Distance to the site's neighbours and change in volume per atom for a set of cadmium-doped crystals

Calculations with VASP 6.6.1 at the r2SCAN level have now been completed for 9 cadmium-doped crystals, and the table gives their distance to the site's neighbours and change in volume per atom.

| crystal | crystal structure | defect | mean distance to neighbours (Å) | change in volume (%) |
|---|---|---|---|---|
| In2Ag9Au | P4/mmm | Cd-doped, cell of 24 atoms | 2.948 | -0.4 |
| BaMg14Ga | Amm2 | Cd-doped, cell of 32 atoms | 3.193 | -0.4 |
| InAs | zinc blende | Cd-doped, cell of 32 atoms | 2.638 | -0.2 |
| NaSn5 | P-42_1m | Cd-doped, cell of 24 atoms | 3.612 | 0.4 |
| GaAg2 | P-62m | Cd-doped, cell of 27 atoms | 2.884 | 0.9 |
| Al2Ga3InN6 | P3m1 | Cd-doped, cell of 48 atoms | 2.172 | 1.3 |
| Zn3SeS2 | P3m1 | Cd-doped, cell of 36 atoms | 2.563 | 1.5 |
| Cu3SbS4 | I-42m | Cd-doped, cell of 32 atoms | 2.524 | 3.1 |
| CuCSN | P6_3mc | Cd-doped, cell of 32 atoms | 2.253 | 5.5 |

In general, the change in volume per atom is smaller where the distance to the site's neighbours is larger, with some exceptions. For Cd-doped NaSn5 and Cd-doped In2Ag9Au, things go the other way: Cd-doped NaSn5 leads in distance to the site's neighbours with 3.612 Å against 2.948 Å, but its change in volume per atom is larger, at 0.4 % compared with -0.4 %. One more exception appears for Cd-doped Cu3SbS4 and Cd-doped Al2Ga3InN6. Even though Cd-doped Cu3SbS4 has the larger distance to the site's neighbours, 2.524 Å versus 2.172 Å for Cd-doped Al2Ga3InN6, the change in volume per atom of Cd-doped Cu3SbS4 is larger, with 3.1 % versus 1.3 %. Taking the 3 crystals that contain sulfur separately, their mean change in volume per atom is 3.4 %, and that of the others 0.3 %.